Longitudinal speed of sound, density and Debye temperature of crystals of space group Cmmm

This table gathers calculated values of longitudinal speed of sound, density and Debye temperature for 9 crystals of space group Cmmm. The calculations used PBE and were run in the unnamed code.

| crystal | longitudinal speed of sound (km/s) | density (g/cm³) | elastic Debye temperature (K) |
|---|---|---|---|
| Cs2Rb3KBr6 | 2.425 | 3.8 | 129.7 |
| NbW | 4.997 | 13.6 | 312.6 |
| Li7Sn2 | 4.494 | 3.0 | 358.7 |
| TaIrO4 | 5.737 | 10.5 | 388.6 |
| Li7Ge2 | 5.310 | 2.4 | 445.3 |
| NbOsO4 | 6.750 | 8.4 | 509.1 |
| HfGeO4 | 6.747 | 7.7 | 554.9 |
| NaLaZr2O6 | 7.027 | 5.3 | 558.2 |
| SrCaZr2O6 | 7.373 | 4.9 | 589.0 |

In this table, the longitudinal speed of sound and the density show no clear relation.